Table of surface energy and mean nearest-neighbour distance for films that contain cobalt

For 9 films that contain cobalt, the surface energy and mean nearest-neighbour distance were calculated with PET-OMat-S in UPET and are given in the table.

| crystal | crystal structure | film | surface energy (J/m²) | mean nearest-neighbour distance (Å) |
|---|---|---|---|---|
| VCoB2(100) | I-4m2 | 7.4 Å | 3.53 | 1.950 |
| Co2NiSi6(100) | I4/mmm | 5.7 Å | 1.58 | 2.305 |
| CoAuGe2(100) | Pmn2_1 | 3.6 Å | 0.73 | 2.312 |
| CoNiGe2(010) | Pmn2_1 | 10.7 Å | 1.90 | 2.358 |
| Co2NiGe(110) | Heusler | 4.0 Å | 1.61 | 2.410 |
| CoPd(001) | Fd-3m | 3.8 Å | 1.71 | 2.438 |
| Co2Pd(110) | I4/mmm | 5.5 Å | 1.95 | 2.448 |
| Co2RhRu2(11-20) | R3m | 7.8 Å | 2.43 | 2.482 |
| Al4Co2NiPt(110) | P4/mmm | 4.0 Å | 1.78 | 2.484 |

Within this table, the surface energy cannot be read from the mean nearest-neighbour distance. The mean nearest-neighbour distance ranges from 1.950 Å for VCoB2(100) to 2.484 Å for Al4Co2NiPt(110).